This step of the workflow collects the formation energy and effective hole mass of 9 crystals that contain aluminium, each calculated with PBEsol using VASP.

<table>
<tr><th>crystal</th><th>formation energy (eV/atom)</th><th>hole mass (mₑ)</th></tr>
<tr><td>AlIn3O6 (Cm)</td><td>−1.92</td><td>1.5</td></tr>
<tr><td>YSc4Al2N7 (Cm)</td><td>−1.74</td><td>0.4</td></tr>
<tr><td>Sc2AlGaN4 (C2/m)</td><td>−1.38</td><td>0.6</td></tr>
<tr><td>Al10GaInN12 (C2/m)</td><td>−1.11</td><td>0.7</td></tr>
<tr><td>Sc2AlGa3N6 (Cm)</td><td>−1.06</td><td>0.7</td></tr>
<tr><td>Y2ScAl2In3N8 (Pm)</td><td>−0.89</td><td>0.7</td></tr>
<tr><td>Al4GaAs2P3 (P1)</td><td>−0.48</td><td>0.3</td></tr>
<tr><td>Al3Ga2As4N (I-4m2)</td><td>−0.40</td><td>0.1</td></tr>
<tr><td>AlInAs2 (P-4m2)</td><td>−0.31</td><td>0.1</td></tr>
</table>

The effective hole mass mostly runs against the formation energy, so that a higher formation energy tends to come with a smaller effective hole mass. This does not hold for Sc2AlGa3N6 and YSc4Al2N7. Although Sc2AlGa3N6 has the higher formation energy of the two (−1.06 eV/atom against −1.74 eV/atom), its effective hole mass is larger, at 0.7 mₑ against 0.4 mₑ. Among the crystals, 3 contain arsenic. Their mean effective hole mass is 0.2 mₑ, compared with 0.8 mₑ for the remaining ones.